Computed ionisation energy, minimum direct gap and electron affinity of films with (001) faces

The table lists the ionisation energy, minimum direct gap and electron affinity of 10 films with (001) faces, calculated with WC in SIESTA.

| crystal | crystal structure | film | ionisation energy (eV) | minimum direct gap (eV) | electron affinity (eV) |
|---|---|---|---|---|---|
| CO2(001) | P4_12_12 | 7.1 Å | 8.837 | 5.26 | 3.72 |
| HfTiO4(001) | – | 7 Å, O at the surface | 7.071 | 3.39 | 4.06 |
| LaNbO4(001) | I4_1/a | 11.5 Å | 6.710 | 3.76 | 3.03 |
| LiAlO2(001) | P4_12_12 | 7.8 Å | 6.337 | 3.70 | 2.64 |
| Si(001) | diamond | 9.5 Å, H-capped | 5.068 | 1.21 | 3.86 |
| PbTe(001) | rock salt | 9.7 Å | 4.633 | 0.86 | 3.77 |
| PbSe(001) | – | 9 Å, Pb at the surface | 4.538 | 0.79 | 3.75 |
| PbS(001) | rock salt | 18.0 Å | 4.447 | 0.95 | 3.49 |
| CdSb(001) | Pbca | 8.5 Å | 4.444 | 0.83 | 3.81 |
| BaO(001) | rock salt | 13.7 Å | 2.475 | 2.05 | 0.47 |

Among the crystals listed, CO2(001) has the largest minimum direct gap, at 5.26 eV, and PbSe(001) the smallest minimum direct gap, at 0.79 eV. Crystals with a higher ionisation energy generally have a larger minimum direct gap as well. Take PbTe(001) and BaO(001). The ionisation energy of PbTe(001) is higher, 4.633 eV against 2.475 eV, but its minimum direct gap, 0.86 eV, is smaller than that of BaO(001), 2.05 eV. Averaged over the 5 crystals that contain oxygen, the minimum direct gap is 3.63 eV, compared with 0.93 eV for the remaining entries.